Crystals of space group Fdd2: computed effective hole mass, mean nearest-neighbour distance and minimum direct gap

For 6 crystals of space group Fdd2, the effective hole mass, mean nearest-neighbour distance and minimum direct gap were calculated with r2SCAN using VASP 6.6.1. The values are given below.

```
crystal,hole mass (mₑ),mean nearest-neighbour distance (Å),minimum direct gap (eV)
As2O3,1.3,1.78,4.00
Au2O3,2.1,1.98,1.51
Sr3As4,1.1,2.77,1.09
Sb2O3,1.1,1.96,3.49
Ba3P4,0.9,2.65,0.68
HfP2S6,1.6,2.08,2.75
```

In terms of minimum direct gap, As2O3 comes out on top with 4.00 eV, and Ba3P4 at the bottom with 0.68 eV. Mean nearest-neighbour distance and minimum direct gap run roughly against each other: the crystals with a larger mean nearest-neighbour distance mostly have a smaller minimum direct gap. Exceptions exist, such as Sr3As4 compared with Ba3P4. The mean nearest-neighbour distance of Sr3As4 (2.77 Å) is larger than that of Ba3P4 (2.65 Å), but its minimum direct gap (1.09 eV) is larger than 0.68 eV.